For 7 point defects in crystals that contain niobium, the density of states near the Fermi level and defect formation energy were calculated with PBE using GPAW. The results are tabulated below.

```
crystal     crystal structure                                      defect  DOS within 0.4 eV of the Fermi level (states/eV per atom)  defect formation energy (eV)
TaNbN2                   Pmm2         Ta-on-Nb antisite, cell of 32 atoms                                                        0.1                           0.1
TiNbGe4                  Amm2                Nb vacancy, cell of 29 atoms                                                        0.4                           0.7
NbSe2                       –  Se-on-Nb antisite, sheet, cell of 36 atoms                                                        0.5                           1.0
Ta3NbSi4C8               P3m1   C vacancy (site 1 of 8), cell of 47 atoms                                                        0.3                           1.1
NbMoN2                   P3m1  Mo vacancy (site 1 of 2), cell of 31 atoms                                                        0.4                           2.3
YNbC2                    R-3m                 Y vacancy, cell of 27 atoms                                                        0.3                           6.5
Zr3NbC4                  R-3m  Zr vacancy (site 2 of 2), cell of 31 atoms                                                        0.3                           8.9
```

The density of states near the Fermi level and the defect formation energy showed no evident connection across these crystals. Across the table, the defect formation energy ranged from 0.1 eV for the Ta-on-Nb antisite in TaNbN2 to 8.9 eV for the Zr vacancy in Zr3NbC4.

Defect energies were given for neutral defects, with atoms exchanged against the pure elements.